Table of maximum atomic spin moment, formation energy and volume per atom for crystals of three elements

For 10 crystals of three elements, the table shows the maximum atomic spin moment, formation energy and volume per atom. These were obtained from PBE+U calculations in VASP 6.6.1.

| crystal | structure | max. spin moment of an atom (μB) | formation energy (eV/atom) | volume per atom (Å³) |
|---|---|---|---|---|
| Ca4CrO6 | C2/c | 2.05 | -2.99 | 12.68 |
| Fe4PtO5 | P2/m | 3.72 | -1.26 | 12.84 |
| Gd3Ni13C2 | P6/mmm | 6.93 | -0.25 | 12.90 |
| GdZn3Co8 | R3m | 7.04 | 0.02 | 13.40 |
| NiHg3F8 | Cmcm | 1.84 | -1.84 | 15.75 |
| EuMg2Pd9 | R-3m | 6.70 | -0.41 | 18.03 |
| Tl3CoF6 | I4/mmm | 3.24 | -2.12 | 19.00 |
| K6V2O7 | P2_1/c | 0.94 | -2.12 | 19.52 |
| Eu4Zn12Pd | Im-3m | 6.75 | -0.19 | 21.03 |
| EuAlAu | Pnma | 6.74 | -0.64 | 23.36 |

The formation energy ranges from -2.99 eV/atom for Ca4CrO6 to 0.02 eV/atom for GdZn3Co8. Most crystals with a higher formation energy also have a larger maximum atomic spin moment. The rule is not strict. Compare NiHg3F8 with Tl3CoF6. The formation energy is higher for NiHg3F8 (-1.84 eV/atom) than for Tl3CoF6 (-2.12 eV/atom). Still, the maximum atomic spin moment of NiHg3F8 is smaller, at 1.84 μB against 3.24 μB. The mean formation energy is -2.12 eV/atom for the 3 crystals that contain oxygen. It is -0.78 eV/atom for the remaining crystals.